This table gives calculated values of the band gap and formation energy for 16 crystals that contain cadmium, with every calculation done in SIESTA at the revPBE level.

| crystal | band gap (eV) | formation energy (eV/atom) |
|---|---|---|
| Cd5Te4Se (C2/m) | 0.0 | -0.3057 |
| LiCd3 (P6_3/mmc) | 0.0 | -0.2020 |
| Mg2CdPb (F-43m) | 0.0 | 0.0280 |
| Cd3SiS (P3m1) | 0.0 | 0.0939 |
| ZnCd3O4 (Pm-3m) | 0.0 | -0.9930 |
| Cd2SeS (P4/mmm) | 0.0 | -0.5055 |
| Cd3HgO4 (Pm-3m) | 0.0 | -0.8038 |
| Zn2CdPb (F-43m) | 0.0 | 0.2577 |
| Cd2TeSe (P3m1) | 0.3 | -0.5379 |
| CdPbSe2 (R-3m) | 0.6 | -0.5601 |
| In2CdSe4 (I-4) | 1.0 | -0.6235 |
| Mg3CdO4 (Pm-3m) | 1.1 | -2.2118 |
| Mg2Cd2TeSe3 (Cm) | 1.1 | -0.8780 |
| Ga2CdSe4 (I-4) | 1.4 | -0.6583 |
| MgCdSeS (Pmm2) | 1.7 | -0.9857 |
| CdSi2GeO7 (C2) | 2.5 | -1.8608 |

The formation energy ranges from -2.2118 eV/atom for Mg3CdO4, which has the lowest formation energy, up to 0.2577 eV/atom for Zn2CdPb, which has the highest formation energy. In most cases, the crystals with a larger band gap are the ones whose formation energy is lower, so the two properties tend to change in opposite directions.

One exception can be seen when comparing CdPbSe2 with ZnCd3O4. Although CdPbSe2 has the larger band gap (0.6 eV against 0.0 eV), its formation energy of -0.5601 eV/atom is higher than that of ZnCd3O4, which is -0.9930 eV/atom. The 4 crystals that contain oxygen have a mean formation energy of -1.4674 eV/atom, compared with -0.4064 eV/atom for the rest.

Band gaps calculated with revPBE are usually smaller than the measured ones. It should be kept in mind that calculations of this kind do not show whether all of these crystals can actually be made, and some of them exist only on paper.